# Table of band gap, maximum atomic spin moment and volume per atom for crystals that contain iodine

Here we list band gap, maximum atomic spin moment and volume per atom for 7 crystals that contain iodine. The calculations used r2SCAN+rVV10 and were run in VASP. Unlike the other values, the mean atomic mass does not come from the calculations. It is fixed by the formula.

```
crystal   structure  band gap (eV)  max. spin moment of an atom (μB)  volume per atom (Å³)  mean atomic mass (u)
MnI2      CdI2 type          2.006                              4.48                33.750                   103
FeI2      CdI2 type          0.000                              3.51                31.100                   103
Cr2TeI2O       Pmm2          0.000                              3.50                25.520                    84
Cr2SeI2O       Pmm2          0.230                              3.19                24.354                    75
Cr2SI2O        Pmm2          0.584                              3.10                23.198                    68
NiIClO8          R3          2.122                              1.69                13.524                    32
VMoP2I2       P-6m2          0.000                              1.64                24.597                    77
```

The table shows a trend. Where the volume per atom is larger, the mean atomic mass is mostly higher. The 4 crystals that contain oxygen have a mean volume per atom of 21.649 Å³. The others have a mean of 29.816 Å³.